# Computed density, effective hole mass and formation energy of crystals of space group P31m

For 13 crystals of space group P31m, we calculated the density, effective hole mass and formation energy with r2SCAN in the unnamed plane-wave code, and the results are collected below.

```
crystal        density (g/cm³)  hole mass (mₑ)  formation energy (eV/atom)
AlGa2In3As6                5.2           0.110                     −0.4135
GaIn5As3P3                 5.1           0.127                     −0.3766
AlGa2In3As3P3              4.7           0.187                     −0.4015
Al5InSb6                   4.5           0.216                     −0.2571
Cd6Te3SeS2                 5.4           0.251                     −0.6452
AlGa2In3P6                 4.2           0.283                     −0.4435
GaB5P6                     3.3           0.321                     −0.3720
AlGa2In3N6                 6.2           0.344                     −0.4421
Mg3ZnCd2Te6                4.7           0.345                     −0.8065
Ga2InB3P3N3                4.7           0.377                     −0.4208
Mg3Zn2CdSe3S3              3.8           0.404                     −1.2289
Sc3Al3In5BN12              5.2           0.852                     −0.8561
Na6S5O                     2.1           2.903                     −1.0554
```

The effective hole mass is largest for Na6S5O and smallest for AlGa2In3As6, at 2.903 mₑ and 0.110 mₑ respectively. A higher formation energy tends to go with a smaller effective hole mass, although not in every case. One exception is Al5InSb6 against AlGa2In3As6: Al5InSb6 has the higher formation energy (−0.2571 eV/atom against −0.4135 eV/atom), yet its effective hole mass is larger, at 0.216 mₑ compared with 0.110 mₑ.